We calculated the longitudinal speed of sound, elastic constant C11, lattice parameter a and elastic constant C44 of 12 crystals of the Cu3Au type with SevenNet-0 in SevenNet. The table collects the results.

```
crystal  longitudinal speed of sound (km/s)  C11 (GPa)  a (Å)  C44 (GPa)
FePt3                                  4.30      307.3   3.88       79.2
FeNi3                                  5.32      218.6   3.53       76.1
FePd3                                  4.61      191.7   3.90       75.3
TiPt3                                  4.27      299.8   3.95       63.6
VZn3                                   4.84      148.7   3.83       56.2
MnPt3                                  4.00      265.2   3.93       51.4
ZrZn3                                  4.67      138.6   4.07       48.3
VAg3                                   4.05      132.3   4.10       41.6
NbZn3                                  4.77      177.1   3.95       33.7
NiAg3                                  3.50      109.5   4.02       30.3
YIn3                                   3.08       63.3   4.66       14.6
NiAu3                                  3.15      166.4   4.03       12.8
```

A larger lattice parameter a mostly goes with a lower elastic constant C44. Compared with VZn3, FePd3 has the larger lattice parameter a (3.90 Å against 3.83 Å), yet its elastic constant C44 is higher, at 75.3 GPa against 56.2 GPa. Among these crystals, YIn3 has the largest lattice parameter a, at 4.66 Å, and FeNi3 the smallest lattice parameter a, at 3.53 Å.